## Formation energy, minimum optical phonon frequency and volume per atom computed for a set of crystals that contain nitrogen

This table holds the formation energy, minimum optical phonon frequency and volume per atom for 10 crystals that contain nitrogen. None of it is measured: the numbers were computed with r2SCAN, using the unnamed code.

```
crystal	formation energy (eV/atom)	min. optical phonon at Γ (cm⁻¹)	volume per atom (Å³)
GaInAsN (P3m1)	0.1258	50	19.05
HfTiN (Pmn2_1)	-1.3682	69	13.83
Li5NCl2 (R-3m)	-1.2744	104	13.53
AlN (NiAs type)	-1.2929	196	8.41
YAlN2 (P-6m2)	-1.2255	-370	13.98
Sc4AlN5 (C2/m)	-1.9733	198	10.80
YScInN3 (I4mm)	-1.3068	114	12.98
InN (R3m)	-0.0902	54	15.61
YSc4N5 (C2/m)	-2.1126	179	12.06
Al4PN3 (P3m1)	-1.1396	111	12.47
```

If you sort by minimum optical phonon frequency, you will see the volume per atom fall as the minimum optical phonon frequency rises for most of the crystals, though not for every one. An exception to watch for is GaInAsN. Its minimum optical phonon frequency of 50 cm⁻¹ is above the -370 cm⁻¹ of YAlN2, and still its volume per atom (19.05 Å³) is larger than that of YAlN2 (13.98 Å³). Averaged over the 3 crystals that contain indium, the volume per atom is 15.88 Å³, compared with 12.15 Å³ for the remaining ones. Of all the entries, GaInAsN has the largest volume per atom, at 19.05 Å³, and AlN has the smallest, at 8.41 Å³. Read the minus signs in the frequency column as imaginary frequencies. A structure that shows one is not stable in this form, however reasonable it looks otherwise.